# Table of gap between filled and empty levels and maximum atomic spin moment for tantalum-doped crystals that contain oxygen

We ran r2SCAN calculations in GPAW 26.7.0 for 10 tantalum-doped crystals that contain oxygen, and the table gives their gap between filled and empty levels and maximum atomic spin moment.

```
crystal    crystal structure                      defect  gap between filled and empty levels (eV)  max. spin moment of an atom (μB)
Hf2SiGeO8                I-4  Ta-doped, cell of 24 atoms                                     1.379                              0.76
HfWO5                     Cc  Ta-doped, cell of 28 atoms                                     0.651                              0.42
K2WO4                   C2/m  Ta-doped, cell of 28 atoms                                     0.443                              0.40
Zr3GeO8                I-42m  Ta-doped, cell of 24 atoms                                     0.344                              0.65
Zr3HfO8                I-42m  Ta-doped, cell of 48 atoms                                     0.316                              0.71
Ba2ZnWO6               Fm-3m  Ta-doped, cell of 40 atoms                                     0.000                              0.06
MgTiO3                   R3c  Ta-doped, cell of 40 atoms                                     0.000                              0.16
MgZnMo2O8                 P2  Ta-doped, cell of 24 atoms                                     0.000                              0.09
ZrHfTi2O8                 P2  Ta-doped, cell of 24 atoms                                     0.000                              0.34
SrWO4                 I4_1/a  Ta-doped, cell of 24 atoms                                     0.000                              0.15
```

The 4 crystals that contain hafnium have a mean gap between filled and empty levels of 0.587 eV. The others average 0.131 eV. Crystals with a larger gap between filled and empty levels mostly have a larger maximum atomic spin moment as well. An exception appears with Ta-doped HfWO5 (gap between filled and empty levels 0.651 eV, maximum atomic spin moment 0.42 μB) and Ta-doped Zr3HfO8 (gap between filled and empty levels 0.316 eV, maximum atomic spin moment 0.71 μB): the crystal with the larger gap between filled and empty levels, Ta-doped HfWO5, has the smaller maximum atomic spin moment.